For 20 crystals that contain copper I have computed the volume per atom, minimum optical phonon frequency and elastic constant C13 with PBEsol, using VASP. The results are collected in the table below.

```
crystal    structure  volume per atom (Å³)  min. optical phonon at Γ (cm⁻¹)  C13 (GPa)
CuTeCN           R3m                22.826                              114      24.88
CuSeCN           R3m                19.222                              122      31.95
TlCu2Se2      I4/mmm                20.179                               40      32.04
CuAuI2           R3m                29.177                               20      38.83
NaCu4Se3      P4/mmm                17.724                               48      46.17
Al4CuMo       I4/mmm                17.377                               49      59.03
Al3CoCu         P3m1                13.838                              180      61.60
Ga2InCu       P4/mmm                17.421                              −65      62.86
SrCu2Si2      I4/mmm                16.878                               92      63.47
Al3CuPt         P3m1                15.349                              116      71.51
TaAl5CuMo     P4/mmm                14.915                               74      73.46
Al5CuWMo      P4/mmm                14.414                              100      74.15
SrCu2O2     I4_1/amd                14.358                               52      76.15
CuGeP2         I-42d                18.386                               98      79.54
NaLu2CuO4      I-4m2                12.255                               75      91.84
Al3NiCuRu       P3m1                12.639                              129      92.90
Al4CuPt       P4/mmm                16.674                              129      93.55
CuAgRu          P3m1                13.837                               82     112.22
NiCu          P4/mmm                10.793                              200     168.75
NbCu2Ir       P4/mmm                13.730                              127     180.66
```

Looking down the table, I see that the crystals with a larger volume per atom mostly show a lower elastic constant C13. Consider CuGeP2 and Al3CoCu. The volume per atom is 18.386 Å³ for CuGeP2 and 13.838 Å³ for Al3CoCu, so CuGeP2 has the larger volume per atom. Its elastic constant C13, however, is higher: 79.54 GPa, as against 61.60 GPa.

If I take only the 3 crystals that contain selenium, the mean elastic constant C13 comes to 36.72 GPa. The remaining crystals give a mean of 83.85 GPa. Similar volumes per atom do not imply similar elastic constants C13, as Al3CoCu and NbCu2Ir show: 13.838 Å³ and 13.730 Å³ in volume per atom, but 61.60 GPa and 180.66 GPa in elastic constant C13. Of the crystals in the table, NbCu2Ir has the highest elastic constant C13, 180.66 GPa, and CuTeCN the lowest, 24.88 GPa. Following common practice, I write imaginary phonon frequencies with a minus sign. Whenever the table contains such a value, the structure cannot be stable in this arrangement. Some of these crystals exist only on paper, and calculations of this kind cannot settle whether all of them can be made.